Calculated lattice parameter a and density for crystals with the spinel structure

For 7 crystals with the spinel structure, lattice parameter a and density were calculated with GFN1-xTB in tblite 0.8.0. The table sums up what came out. The mean atomic mass in the table is not a calculated result. It follows directly from the formula.

```
crystal     a (Å)  mean atomic mass (u)  density (g/cm³)
ZrSi2N4    8.3191                    29             4.69
MgGa2O4    8.5162                    33             4.90
Ga2CdO4    8.8280                    45             6.10
Ti2CuS4   10.0009                    41             3.82
LiTi2Se4  10.3657                    60             4.99
Zr2CuSe4  10.9317                    80             5.71
Zr2AuSe4  11.0656                    99             6.82
```

The highest density in the table belongs to Zr2AuSe4, at 6.82 g/cm³, and the lowest to Ti2CuS4, at 3.82 g/cm³. Sorting by density mostly sorts by mean atomic mass as well: crystals with a higher density generally show a higher mean atomic mass. ZrSi2N4 and Ti2CuS4 are a case where it does not hold. ZrSi2N4 has 4.69 g/cm³ for density and Ti2CuS4 has 3.82 g/cm³, yet the mean atomic mass of ZrSi2N4 is lower, at 29 u against 41 u. Ti2CuS4 has the heavier atoms, yet it is the less dense of the two. The reason is that its atoms take up more room, 17.9 Å³ per atom against 10.3 Å³ for ZrSi2N4. If we split the table, the 3 crystals that contain selenium come to 5.84 g/cm³ on average for density, and the remaining ones to 4.88 g/cm³.